### Calculated density of states near the Fermi level and mean nearest-neighbour distance of sheets that contain tungsten

For 6 sheets that contain tungsten, the density of states near the Fermi level and mean nearest-neighbour distance given below were calculated with optB88-vdW in CP2K.

| crystal | form | DOS within 0.2 eV of the Fermi level (states/eV per atom) | mean nearest-neighbour distance (Å) |
|---|---|---|---|
| TaWS4 | 2 layers | 0.43 | 2.4373 |
| TaW2SeS5 | single layer | 0.31 | 2.4442 |
| ReWSe4 | single layer | 0.43 | 2.5417 |
| TiWSe4 | single layer | 0.52 | 2.5624 |
| HfWSe4 | 2 layers | 0.59 | 2.6029 |
| WMoTe4 | single layer | 0.15 | 2.7856 |

The lowest density of states near the Fermi level, 0.15 states/eV per atom, belongs to WMoTe4, and the highest, 0.59 states/eV per atom, to HfWSe4. Knowing the density of states near the Fermi level of a crystal in this set says little about its mean nearest-neighbour distance.